We run PBE0@PBE calculations in GPAW on 17 films with (0001) faces and collect their ionisation energy and minimum direct gap in the table below. We don't relax the structures in these runs. That step uses PBEsol, a different method, and happens first.

```
crystal         crystal structure                    film  ionisation energy (eV)  minimum direct gap (eV)
CaMg2Bi2(0001)              P-3m1                  22.8 Å                     4.4                      1.8
In2S3(0001)                  R-3c                   8.8 Å                     7.8                      3.4
Ba3GaN3(0001)              P6_3/m                   5.7 Å                     3.8                      2.4
GeO2(0001)                 P3_121                   5.7 Å                     9.9                      4.7
AlGaO3(0001)                  R-3                   8.8 Å                     8.3                      6.3
MgGeO3(0001)                  R-3                   9.2 Å                     7.6                      6.4
Y2O3(0001)                   R-3c                   5.0 Å                     4.9                      4.6
GaInO3(0001)                  R-3                  18.8 Å                     7.9                      4.0
In2O3(0001)                  R-3c                   7.3 Å                     8.3                      3.7
CO2(0001)                  P3_121                   6.1 Å                    11.0                      8.3
Rh2O3(0001)                  R-3c                   9.2 Å                     6.4                      2.5
Al3GaO6(0001)                   –  9 Å, Ga at the surface                     8.1                      6.5
Al2O3(0001)                  R-3c                   6.5 Å                     8.8                      7.6
SnO2(0001)                 P3_121                  10.4 Å                     9.1                      4.1
SiO2(0001)                 P3_121                   9.1 Å                    10.1                      6.5
Ga2O3(0001)                  R-3c                   6.7 Å                     8.9                      5.7
Si3N4(0001)                P6_3/m                   7.3 Å                     7.1                      4.1
```

Minimum direct gap and ionisation energy tend to move together here: a larger minimum direct gap usually comes with a higher ionisation energy. Compare MgGeO3(0001) with SnO2(0001). With 6.4 eV against 4.1 eV, MgGeO3(0001) has the larger minimum direct gap, yet its ionisation energy of 7.6 eV comes out lower than the 9.1 eV we find for SnO2(0001). We also see it for Al3GaO6(0001) compared with GeO2(0001): Al3GaO6(0001) has the larger minimum direct gap, 6.5 eV to 4.7 eV, while its ionisation energy of 8.1 eV is lower than the 9.9 eV we get for GeO2(0001). CO2(0001) has the largest minimum direct gap in the table, 8.3 eV, and CaMg2Bi2(0001) has the smallest, 1.8 eV. The 13 crystals that contain oxygen have a mean minimum direct gap of 5.5 eV, and the others have one of 2.9 eV.